Listed below are 17 crystals of space group Fm-3m with their volume per atom and density of states near the Fermi level. All values were computed with r2SCAN using VASP.

| crystal | volume per atom (Å³) | DOS within 0.2 eV of the Fermi level (states/eV per atom) |
|---|---|---|
| LiPt7 | 14.83 | 1.065 |
| Fe3Pb | 14.69 | 1.016 |
| Pd7W | 14.93 | 0.898 |
| K2PbBrF6 | 22.50 | 0.879 |
| AlMo3 | 15.34 | 0.803 |
| Sr2LaTiO6 | 15.26 | 0.762 |
| Ba2AlOsS6 | 21.55 | 0.757 |
| Ir7W | 14.42 | 0.602 |
| Zr6AlSnC2 | 18.71 | 0.565 |
| Mg3WS6 | 21.49 | 0.446 |
| KZr2AlO6 | 14.02 | 0.437 |
| Cs2SeBrF6 | 22.37 | 0.393 |
| Rb2SbCl6 | 29.35 | 0.384 |
| Li3In | 18.38 | 0.381 |
| CdAu3 | 18.22 | 0.265 |
| Ba2TiNbO6 | 13.52 | 0.227 |
| Sr2NbPbO6 | 15.05 | 0.179 |

Of the crystals listed, LiPt7 has the highest density of states near the Fermi level (1.065 states/eV per atom) and Sr2NbPbO6 the lowest (0.179 states/eV per atom). No trend linking density of states near the Fermi level to volume per atom is evident in the data. The density of states near the Fermi level of Rb2SbCl6, 0.384 states/eV per atom, is close to that of Li3In, 0.381 states/eV per atom. Their volume per atom differs markedly, 29.35 Å³ against 18.38 Å³. The 4 crystals that contain oxygen have a mean density of states near the Fermi level of 0.401 states/eV per atom, the remaining ones 0.650 states/eV per atom.